Using VASP 6.6.1 with rVV10, the band gap and interlayer binding energy were calculated for 6 sheets that contain tellurium, and the table below gives the values.

<table>
<tr><th>crystal</th><th>form</th><th>band gap (eV)</th><th>binding energy of the two layers (J/m²)</th></tr>
<tr><td>GaGeSbTe4</td><td>turned 180°, Te over Ga</td><td>0.000</td><td>0.4431</td></tr>
<tr><td>As2Te2S</td><td>parallel, Te over As</td><td>0.696</td><td>0.4050</td></tr>
<tr><td>SnSb2Te4</td><td>turned 180°, Te over a deeper Te</td><td>0.391</td><td>0.4139</td></tr>
<tr><td>WTeSe</td><td>turned 180°, Se over a hollow</td><td>0.765</td><td>0.4079</td></tr>
<tr><td>GePbTeSe2</td><td>parallel, Se over Te</td><td>0.000</td><td>0.5801</td></tr>
<tr><td>SnBiSbTe4</td><td>turned 180°, Te over Te</td><td>0.572</td><td>0.2416</td></tr>
</table>

In most cases, a crystal with a higher interlayer binding energy has a smaller band gap. For WTeSe and SnBiSbTe4 the tendency does not hold. With 0.4079 J/m², the interlayer binding energy of WTeSe is higher than the 0.2416 J/m² of SnBiSbTe4, yet its band gap, 0.765 eV, is larger than 0.572 eV. A mean interlayer binding energy of 0.3662 J/m² is found for the 3 crystals that contain antimony, compared with 0.4643 J/m² for the others. Among these crystals, the highest interlayer binding energy belongs to GePbTeSe2 (0.5801 J/m²) and the lowest interlayer binding energy to SnBiSbTe4 (0.2416 J/m²).